## Overview of band gap, effective electron mass and effective hole mass in crystals that contain oxygen

We ran rSCAN calculations in Quantum ESPRESSO 7.5 for 8 crystals that contain oxygen, and the table shows the resulting band gap, effective electron mass and effective hole mass. We started from structures that had been relaxed with PBEsol. The mean atomic mass is not a calculated result. It follows directly from the formula.

```
crystal                    band gap (eV)  electron mass (mₑ)  hole mass (mₑ)  mean atomic mass (u)
YAlO3 (cubic perovskite)            3.44                0.47            0.75                    33
Li3TaNb2O9 (Cm)                     3.12                0.81            1.63                    35
La2ScAlO6 (I4/m)                    3.94                0.58            0.99                    45
Y2O3 (P-3m1)                        4.73                0.79            0.93                    45
BaTiO3 (cubic perovskite)           2.32                0.62            1.16                    47
KLiTa2O6 (R32)                      2.67                0.49            2.04                    50
Cs3TaNb2O9 (P4mm)                   2.04                0.52            1.59                    61
La2SO2 (P-3m1)                      3.40                0.75            1.45                    68
```

Looking at band gap and effective hole mass side by side, most crystals with a larger band gap show a smaller effective hole mass. The trend does not hold for Li3TaNb2O9 and BaTiO3. Li3TaNb2O9 has a larger band gap than BaTiO3 (3.12 eV and 2.32 eV). Its effective hole mass of 1.63 mₑ is still larger than the 1.16 mₑ of BaTiO3. Whether every crystal here can be made is beyond what these calculations show. Some exist only as computed structures.